Computed mean nearest-neighbour distance and formation energy for crystals of space group P3m1

Calculations with LDA in CP2K gave the mean nearest-neighbour distance and formation energy of 12 crystals of space group P3m1, which are listed in the table. No calculation was needed for the mean atomic mass, which followed from the formula.

| crystal | mean atomic mass (u) | mean nearest-neighbour distance (Å) | formation energy (eV/atom) |
|---|---|---|---|
| In4Te2SeS | 103.2 | 2.69 | -0.41 |
| Ga2SbP | 73.0 | 2.42 | -0.20 |
| ScAl2N3 | 23.5 | 1.91 | -1.75 |
| Hg2PbTe2S | 149.3 | 2.75 | -0.11 |
| Si2Sn | 58.3 | 2.44 | 0.16 |
| Ga3AsPN | 54.8 | 2.17 | -0.25 |
| Ga4AsN3 | 49.5 | 2.00 | -0.43 |
| LaYTe3 | 122.1 | 3.09 | -1.36 |
| Ga2TeSe | 86.5 | 2.48 | -0.42 |
| CaGaSiH | 34.7 | 2.04 | -0.49 |
| Al2GaIn3P6 | 54.5 | 2.41 | -0.36 |
| Cd2SnTeSe2 | 104.8 | 2.87 | -0.37 |

Of all entries, LaYTe3 gave the largest mean nearest-neighbour distance (3.09 Å) and ScAl2N3 the smallest (1.91 Å). The mean atomic mass mostly rose with the mean nearest-neighbour distance across the table. Si2Sn (mean nearest-neighbour distance 2.44 Å, mean atomic mass 58.3 u) and Ga2SbP (mean nearest-neighbour distance 2.42 Å, mean atomic mass 73.0 u) did not fit: the crystal with the larger mean nearest-neighbour distance had the lower mean atomic mass.

Whether every crystal listed here can be synthesised was not established by the calculations. Some are known only as hypothetical structures.